Worked example: elastic constant C13, maximum zone-centre phonon frequency without LO shift, Poisson's ratio and elastic constant C44 of crystals of space group P-3m1

For this exercise we calculated the elastic constant C13, maximum zone-centre phonon frequency without LO shift, Poisson's ratio and elastic constant C44 of 9 crystals of space group P-3m1 with r2SCAN, using the unnamed plane-wave code, and collected the results in the table.

| crystal | C13 (GPa) | max. phonon at Γ, no LO shift (cm⁻¹) | Poisson's ratio | C44 (GPa) |
|---|---|---|---|---|
| BaCd2Sb2 | 23.4 | 133.9 | 0.292 | 14 |
| BaCd2As2 | 28.5 | 162.6 | 0.253 | 26 |
| Y2S3 | 59.0 | 308.5 | 0.393 | 42 |
| KTiS2 | 32.6 | 387.9 | 0.248 | 35 |
| Y2O3 | 100.6 | 503.0 | 0.347 | 88 |
| Nb4Si2CN | 184.5 | 589.1 | 0.299 | 188 |
| HfTi2CN2 | 146.5 | 618.7 | 0.207 | 194 |
| Hf2TaC2N | 167.3 | 639.5 | 0.213 | 218 |
| LaScAl2O6 | 158.9 | 864.8 | 0.324 | 127 |

In most cases, the crystal with the higher elastic constant C44 also has the higher maximum zone-centre phonon frequency without LO shift. Compare HfTi2CN2 with LaScAl2O6. Although HfTi2CN2 has the higher elastic constant C44 of the two (194 GPa against 127 GPa), its maximum zone-centre phonon frequency without LO shift of 618.7 cm⁻¹ is lower than the 864.8 cm⁻¹ of LaScAl2O6. Split the table into the 3 crystals that contain carbon and the rest. The mean maximum zone-centre phonon frequency without LO shift is 615.8 cm⁻¹ in the first group and 393.4 cm⁻¹ in the second.